Crystals of space group Cmmm: Fermi velocity and density of states near the Fermi level

The table below lists the Fermi velocity and density of states near the Fermi level of 10 crystals of space group Cmmm, calculated with PBE in Elk 10.4.9. All structures used here had first been relaxed with PBEsol. The mean atomic mass is not a result of the calculations but follows directly from the formula.

```
crystal  mean atomic mass (u)  mean Fermi velocity (×10⁵ m/s)  DOS within 0.2 eV of the Fermi level (states/eV per atom)
CuRu                     82.3                             3.5                                                       1.29
CuIr                    127.9                             3.9                                                       1.05
VRe3                    152.4                             5.3                                                       0.91
AgW                     145.9                             5.8                                                       0.67
WSi                     106.0                             8.1                                                       0.58
TiNbGe2                  71.5                             4.1                                                       0.52
AlW                     105.4                             6.8                                                       0.49
AlTl                    115.7                            13.5                                                       0.45
AlGe                     49.8                            13.8                                                       0.44
AlSi                     27.5                            13.7                                                       0.41
```

Where the density of states near the Fermi level is higher, the Fermi velocity is mostly lower. For AgW (density of states near the Fermi level 0.67 states/eV per atom, Fermi velocity 5.8 ×10⁵ m/s) and TiNbGe2 (density of states near the Fermi level 0.52 states/eV per atom, Fermi velocity 4.1 ×10⁵ m/s), the tendency fails: the higher density of states near the Fermi level belongs to AgW, yet its Fermi velocity is higher. Among these crystals, AlGe has the highest Fermi velocity, at 13.8 ×10⁵ m/s, and CuRu the lowest, at 3.5 ×10⁵ m/s.